Sulfur interstitials in crystals that contain sulfur: maximum shift of a host atom and density of states near the Fermi level

Below are 10 sulfur interstitials in crystals that contain sulfur. For each one the maximum shift of a host atom and density of states near the Fermi level were calculated with PBE+D3(BJ), using VASP.

| crystal | crystal structure | defect | max. shift of a host atom (Å) | DOS within 0.4 eV of the Fermi level (states/eV per atom) |
|---|---|---|---|---|
| NbSeS | P-6m2 | S interstitial, cell of 37 atoms | 2.045 | 0.53 |
| TiMo3S8 | P-6m2 | S interstitial, cell of 37 atoms | 1.557 | 0.17 |
| NbMo3S8 | P-6m2 | S interstitial, cell of 37 atoms | 1.554 | 0.19 |
| ScNbSe2S2 | P3m1 | S interstitial, cell of 25 atoms | 1.171 | 0.35 |
| NbMoS4 | R3m | S interstitial, cell of 25 atoms | 1.020 | 0.21 |
| PtSnSe2S2 | P-3m1 | S interstitial, cell of 25 atoms | 0.483 | 0.15 |
| PtSnSe3S | P3m1 | S interstitial, cell of 25 atoms | 0.462 | 0.17 |
| Sn2TeSeS2 | P3m1 | S interstitial, cell of 25 atoms | 0.460 | 0.30 |
| TiS2 | CdI2 type | S interstitial, cell of 28 atoms | 0.426 | 0.31 |
| TaNbPdS6 | Cm | S interstitial, cell of 28 atoms | 0.201 | 0.20 |

The S interstitial in NbSeS has the highest density of states near the Fermi level in the table, 0.53 states/eV per atom. The lowest density of states near the Fermi level belongs to the S interstitial in PtSnSe2S2, with 0.15 states/eV per atom. The density of states near the Fermi level and the maximum shift of a host atom show no clear relation in this table.